## Fermi velocity and density of states near the Fermi level of crystals that contain carbon

Values for Fermi velocity and density of states near the Fermi level of 9 crystals that contain carbon come from LDA calculations run in FLEUR. All structures had been relaxed with r2SCAN before these runs. The mean atomic mass is not a computed result, it follows from the formula.

| crystal | structure | mean Fermi velocity (×10⁵ m/s) | DOS within 0.2 eV of the Fermi level (states/eV per atom) | mean atomic mass (u) |
|---|---|---|---|---|
| GeC | rock salt | 6.99 | 0.4 | 42.3 |
| MoSiC2 | P-4m2 | 3.75 | 0.7 | 37.0 |
| ZrTaC2 | P4/mmm | 7.37 | 0.3 | 74.0 |
| NbVC2 | P-6m2 | 3.93 | 0.5 | 42.0 |
| HfTaC2 | P4/mmm | 7.82 | 0.3 | 95.9 |
| TiTaCN | R3m | 6.52 | 0.3 | 63.7 |
| ZrMoC2 | P4/mmm | 6.18 | 0.4 | 52.8 |
| HfC2 | P6/mmm | 8.77 | 0.3 | 67.5 |
| ZrC | rock salt | 5.57 | 0.2 | 51.6 |

The mean atomic mass and the Fermi velocity tend to move together: higher mean atomic mass, higher Fermi velocity. One exception is ZrMoC2. Its mean atomic mass is higher than that of GeC (52.8 u vs 42.3 u), but its Fermi velocity is lower (6.18 ×10⁵ m/s vs 6.99 ×10⁵ m/s). At 8.77 ×10⁵ m/s, the Fermi velocity of HfC2 is the highest here. The Fermi velocity of MoSiC2, 3.75 ×10⁵ m/s, is the lowest.